For each of 10 selenium vacancies in crystals that contain selenium, the table shows the density of states near the Fermi level and defect formation energy. These are calculated values (PBE+D3(BJ), GPAW 26.7.0).

| crystal | crystal structure | defect | DOS within 0.4 eV of the Fermi level (states/eV per atom) | defect formation energy (eV) |
|---|---|---|---|---|
| ZrSe3 | P2_1/m | Se vacancy (site 2 of 3), cell of 31 atoms | 0.116 | -0.69 |
| VWMo2Se8 | P-6m2 | Se vacancy (site 2 of 4), cell of 35 atoms | 0.216 | 1.76 |
| VMoSe2S2 | P3m1 | Se vacancy (next to 3 V), cell of 23 atoms | 0.274 | 1.78 |
| TaSnSe4 | P2/m | Se vacancy (next to 1 Sn and 2 Ta), cell of 23 atoms | 0.356 | 1.78 |
| NbW3Se4S4 | P3m1 | Se vacancy (site 1 of 4), cell of 35 atoms | 0.217 | 2.40 |
| HfTaSe4 | P-6m2 | Se vacancy (next to 3 Ta), cell of 23 atoms | 0.329 | 2.55 |
| TaVSe4 | P-6m2 | Se vacancy (next to 3 Ta), cell of 23 atoms | 0.412 | 2.71 |
| NbTeSe | P3m1 | Se vacancy (site 3 of 4), cell of 35 atoms | 0.671 | 2.77 |
| Ta2W2Se3S5 | Cm | Se vacancy (site 3 of 3), cell of 23 atoms | 0.386 | 2.77 |
| TaWSe2S2 | P3m1 | Se vacancy (next to 3 W), cell of 23 atoms | 0.414 | 3.43 |

The Se vacancy in TaWSe2S2 has the highest defect formation energy in the table, at 3.43 eV. The Se vacancy in ZrSe3 has the lowest defect formation energy, at -0.69 eV. On the whole, the defect formation energy and the density of states near the Fermi level rise together, though not in every case. The Se vacancy in NbW3Se4S4 and the Se vacancy in TaSnSe4 are an exception. The Se vacancy in NbW3Se4S4 has a higher defect formation energy than the Se vacancy in TaSnSe4 (2.40 eV and 1.78 eV), but a lower density of states near the Fermi level (0.217 states/eV per atom and 0.356 states/eV per atom). Averaged over the 5 crystals that contain tantalum, the defect formation energy is 2.65 eV. For the others it is 1.60 eV. All defects here are neutral, and their energies assume atoms are exchanged with the pure elements.